Table of band gaps for crystals of space group R-3m that contain aluminium

The table lists the band gaps of 8 crystals of space group R-3m that contain aluminium, calculated with PBEsol in the unnamed plane-wave code. The mean atomic mass is simply worked out from the formula, not obtained from the calculations.

```
crystal   band gap (eV)  mean atomic mass (u)
LiAlO2             6.38                  16.5
AlN                3.96                  20.5
Al4C3              1.25                  20.6
Al                 0.00                  27.0
MgAl2S4            1.93                  29.5
YAl3               0.00                  42.5
Hf2Al4C5           0.00                  47.7
AlNi3              0.00                  50.8
```

There is a general trend in the table. When the band gap is larger, the mean atomic mass is in most cases lower. Not every pair follows the tendency. MgAl2S4 has the larger band gap (1.93 eV, compared with 1.25 eV for Al4C3), yet its mean atomic mass is higher (29.5 u, compared with 20.6 u).